Density, band gap, lattice parameter a and minimum optical phonon frequency for a set of crystals of space group R3 that contain sulfur

The table lists the density, band gap, lattice parameter a and minimum optical phonon frequency of 7 crystals of space group R3 that contain sulfur, all calculated with rVV10 in the unnamed code.

```
crystal	density (g/cm³)	band gap (eV)	a (Å)	min. optical phonon at Γ (cm⁻¹)
GaAsP2S6	2.85	0.9	6.42	35.2
Hf3SeS5	6.14	0.9	6.39	51.2
Sn3SeS5	4.54	0.8	6.53	64.5
Zr3SeS5	4.00	0.7	6.45	59.4
Cr2SiGeS6	3.37	0.6	6.05	125.2
Nb3SeS5	4.69	0.0	5.94	92.6
Ti3SeS5	3.51	0.0	5.99	85.0
```

Crystals with a larger band gap mostly had a larger lattice parameter a as well. Hf3SeS5 and Zr3SeS5 went against this. With a band gap of 0.9 eV, Hf3SeS5 exceeded Zr3SeS5, at 0.7 eV, yet the lattice parameter a of Hf3SeS5 was 6.39 Å and thus smaller than the 6.45 Å of Zr3SeS5. The lattice parameter a showed no steady trend down the group in the series Ti3SeS5 5.99 Å, Zr3SeS5 6.45 Å, Hf3SeS5 6.39 Å.